Results for crystals that contain silver: mean nearest-neighbour distance, bulk modulus and formation energy

The table that follows gives calculated values of mean nearest-neighbour distance, bulk modulus and formation energy for 11 crystals that contain silver. All calculations were run in the unnamed code with PBEsol.

| crystal | mean nearest-neighbour distance (Å) | bulk modulus (GPa) | formation energy (eV/atom) |
|---|---|---|---|
| AgBF4 (Cmcm) | 1.589 | 31.68 | -2.270 |
| Ca3Ag3Sb2P (P-6) | 2.816 | 65.55 | -0.749 |
| Al2CoAg (P4/mmm) | 2.540 | 136.73 | -0.353 |
| CuAg3Br4 (P-43m) | 2.510 | 40.42 | -0.356 |
| CuAg7 (Fm-3m) | 2.832 | 122.59 | 0.046 |
| ZrAlCuAg (P4mm) | 2.665 | 123.74 | -0.206 |
| Ag8Sn (I4/mmm) | 2.864 | 110.68 | -0.019 |
| LiTa2AgO6 (R3) | 1.992 | 134.70 | -2.372 |
| In2Ag2TeSe3 (Fmm2) | 2.622 | 51.27 | -0.317 |
| CdAg2SnTe3S (Cc) | 2.594 | 45.29 | -0.191 |
| CdAg2SiTe4 (I-42m) | 2.626 | 48.34 | -0.117 |

Crystals with a higher formation energy tend to have a larger mean nearest-neighbour distance as well. Counter to this trend, the formation energy of CdAg2SnTe3S (-0.191 eV/atom) is higher than that of Ca3Ag3Sb2P (-0.749 eV/atom), and yet the mean nearest-neighbour distance of CdAg2SnTe3S (2.594 Å) is smaller than that of Ca3Ag3Sb2P (2.816 Å). The mean nearest-neighbour distance ranges from 1.589 Å for AgBF4 to 2.864 Å for Ag8Sn.